### Substitution energy and gap between filled and empty levels calculated for point defects in crystals that contain sodium

Listed below are the substitution energy and gap between filled and empty levels of 7 point defects in crystals that contain sodium. The values were calculated with GPAW at the r2SCAN level.

| crystal | crystal structure | defect | substitution energy (eV) | gap between filled and empty levels (eV) |
|---|---|---|---|---|
| BaNa2S2 | P-3m1 | Se-doped, cell of 30 atoms | 0.135 | 3.5 |
| NaMo3Se3 | P6_3/m | Li-doped, cell of 28 atoms | 0.392 | 0.0 |
| NaAlTeS | Pmm2 | Sb-doped, cell of 32 atoms | 1.008 | 0.4 |
| NaSnN | P6_3mc | Sb-doped, cell of 24 atoms | 1.194 | 0.0 |
| NaAlI4 | Pnma | Mg-doped, cell of 24 atoms | 2.458 | 1.0 |
| Na2SO4 | Fddd | Ag-doped, cell of 28 atoms | 3.486 | 4.2 |
| NaH | rock salt | Sn-doped, cell of 32 atoms | 3.683 | 0.0 |

A clear connection between gap between filled and empty levels and substitution energy cannot be established from these data. A mean gap between filled and empty levels of 2.7 eV is found for the 3 crystals that contain sulfur, and of 0.2 eV for the others. The defect energies are calculated for neutral defects, with atoms exchanged with the pure elements.